### Calculated longitudinal speed of sound, Poisson's ratio and shear modulus of crystals of two elements

The table lists the longitudinal speed of sound, Poisson's ratio and shear modulus of 15 crystals of two elements. All values were calculated with r2SCAN in GPAW.

```
crystal	longitudinal speed of sound (km/s)	Poisson's ratio	shear modulus (GPa)
AlN (P6_3/mmc)	10.7	0.252	133.1
Si3Sn (P3m1)	6.4	0.221	52.3
PdAs2 (Pa-3)	5.1	0.277	63.2
TaRu3 (Cu3Au type)	5.9	0.300	135.1
YZn (CsCl type)	4.6	0.253	38.9
AlPt (R-3m)	4.7	0.354	61.0
HfAl2 (cubic Laves)	6.0	0.178	105.7
AlN (wurtzite)	10.9	0.242	132.4
PdTe2 (Pa-3)	3.6	0.365	22.5
SrSi2 (P4_132)	5.7	0.267	34.9
Si3Ge (Cmcm)	7.6	0.214	65.8
Si5Ge (P3m1)	8.0	0.210	66.5
AlN (rock salt)	11.9	0.167	234.4
SiSn (P-6m2)	5.1	0.230	41.8
HfB (rock salt)	5.2	0.277	93.1
```

Of all crystals here, PdTe2 has the highest Poisson's ratio, with 0.365. At the other end is AlN (rock salt), with 0.167. The Poisson's ratio tends to fall as the longitudinal speed of sound rises. When the longitudinal speed of sound is higher, the Poisson's ratio is mostly lower. AlN (wurtzite) and HfAl2 go against this trend. AlN (wurtzite) has the higher longitudinal speed of sound of the two, 10.9 km/s against 6.0 km/s. Yet its Poisson's ratio is higher: 0.242 against 0.178. TaRu3 and YZn also break the trend. TaRu3 has the higher longitudinal speed of sound, 5.9 km/s compared with 4.6 km/s. But its Poisson's ratio, 0.300, is higher than the 0.253 of YZn. The longitudinal speed of sound of TaRu3 (5.9 km/s) is close to that of HfAl2 (6.0 km/s). The Poisson's ratio is not. It is 0.300 for TaRu3 and 0.178 for HfAl2.